## Mean nearest-neighbour distance and density, computed for crystals that contain silicon

Below you'll find the mean nearest-neighbour distance and density of 20 crystals that contain silicon. Everything was calculated in tblite at the GFN1-xTB level. The mean atomic mass follows directly from the chemical formula, so no calculation was needed for it.

| crystal | structure | mean atomic mass (u) | mean nearest-neighbour distance (Å) | density (g/cm³) |
|---|---|---|---|---|
| Si3N4 | Fd-3m | 20.04 | 1.8519 | 3.691 |
| TiSi4C5 | R3m | 22.03 | 1.9228 | 3.244 |
| Si5C2 | Imma | 23.49 | 1.9127 | 1.951 |
| ZrSi2N4 | I-42d | 29.06 | 1.8095 | 4.259 |
| Si9SnC2 | Cm | 32.96 | 2.1491 | 3.105 |
| Si4SnC3 | Cm | 33.39 | 1.9738 | 3.876 |
| Si11Sn | Pmm2 | 35.64 | 2.4218 | 2.615 |
| SiGe4C3 | P-43m | 44.33 | 2.1253 | 4.833 |
| Si3Ge2 | R-3m | 45.90 | 2.4441 | 3.348 |
| SiGe | Iba2 | 50.36 | 2.4313 | 3.929 |
| SiGe | Pnma | 50.36 | 2.4423 | 3.619 |
| Si2Sn | Cm | 58.29 | 2.4472 | 3.910 |
| Si3Ge4Sn | Cc | 61.69 | 2.4648 | 4.250 |
| Si4Ge6SnPb | Cm | 72.84 | 2.4832 | 4.830 |
| Si2GeSn2 | R3m | 73.24 | 2.5382 | 4.569 |
| Si5Ge2Sn5 | Pmm2 | 73.27 | 2.5302 | 4.598 |
| Si2Ge4SnPb | Fmm2 | 84.07 | 2.5354 | 5.255 |
| SiGeSn2 | P2/m | 84.53 | 2.5587 | 5.076 |
| SiGe2Sn3 | Imm2 | 88.25 | 2.5893 | 5.208 |
| SiSn3 | P-4m2 | 96.05 | 2.6681 | 5.206 |

Roughly speaking, crystals with a higher mean atomic mass tend to have a larger mean nearest-neighbour distance too. It doesn't hold for ZrSi2N4 compared with TiSi4C5. Its mean atomic mass is higher (29.06 u against 22.03 u), yet its mean nearest-neighbour distance, at 1.8095 Å, is smaller than that of TiSi4C5, at 1.9228 Å. The range of mean nearest-neighbour distance runs from 1.8095 Å for ZrSi2N4 up to 2.6681 Å for SiSn3.